Below are 12 crystals of space group Cm. For each one, the table shows the band gap, effective electron mass and formation energy that come out of our PBE+D3(BJ) calculations in GPAW 26.7.0.

```
crystal,band gap (eV),electron mass (mₑ),formation energy (eV/atom)
ZrHf3N4Cl4,2.043,0.93,-1.9444
YBi2SbS6,0.977,0.32,-0.8815
Al2GaIn3Se4S2,1.000,0.15,-0.5909
Si3Ge3As2P4,0.411,0.30,-0.0544
Si2Se3S,1.675,0.65,-0.4636
Al2SbBr,0.402,0.49,-0.1697
Ga3TeSe2,0.586,0.10,-0.4701
InBiS3,1.018,0.75,-0.4792
Ga8Te3Se3S2,0.650,0.14,-0.4850
Bi2I3Br3,2.282,0.45,-0.8846
Ga2InSe2S,0.803,0.12,-0.5774
Sn5SeS9,1.081,0.38,-0.5345
```

If we compare any two crystals, the one with the larger band gap most often has the lower formation energy. One exception shows up with Si2Se3S and Ga2InSe2S: Si2Se3S has the larger band gap (1.675 eV against 0.803 eV), and still its formation energy is higher, -0.4636 eV/atom against -0.5774 eV/atom.